## Calculated band gaps of crystals that contain hafnium

Using Quantum ESPRESSO 7.5 at the AM05 level, we obtain the band gaps for 15 crystals that contain hafnium. The table below summarizes them. All structures enter these calculations after a prior relaxation with PBEsol. The formula of each crystal fixes its mean atomic mass, so this column is not a computed result.

```
crystal       structure  band gap (eV)  mean atomic mass (u)
HfSi2O6            C222           5.10                    37
ZrHfO4             Pban           4.21                    56
HfO2             P2_1/c           4.03                    70
ZrHfTi2O8         I-4m2           3.53                    41
HfTiO4           P4/nbm           3.03                    48
HfSO              P2_13           2.82                    76
Ba3Hf2SnO9       P4/mmm           2.72                    69
HfSnO4            P-4m2           1.86                    60
HfWO5              I4mm           1.53                    63
HfV2MoO8             P2           0.00                    42
Hf3CN2             Immm           0.00                    96
Hf2CN            P4/mmm           0.00                    96
HfCd2       cubic Laves           0.00                   134
Hf2RuC         P6_3/mmc           0.00                   118
HfTiSi2          Pmn2_1           0.00                    71
```

For the 10 crystals that contain oxygen, the band gap averages 2.88 eV. The remaining crystals average 0.00 eV. As a rule, though not without exception, the crystals with the larger band gap show the lower mean atomic mass. Compare HfSO with HfV2MoO8. The band gap of HfSO is larger (2.82 eV against 0.00 eV), while its mean atomic mass is higher (76 u against 42 u).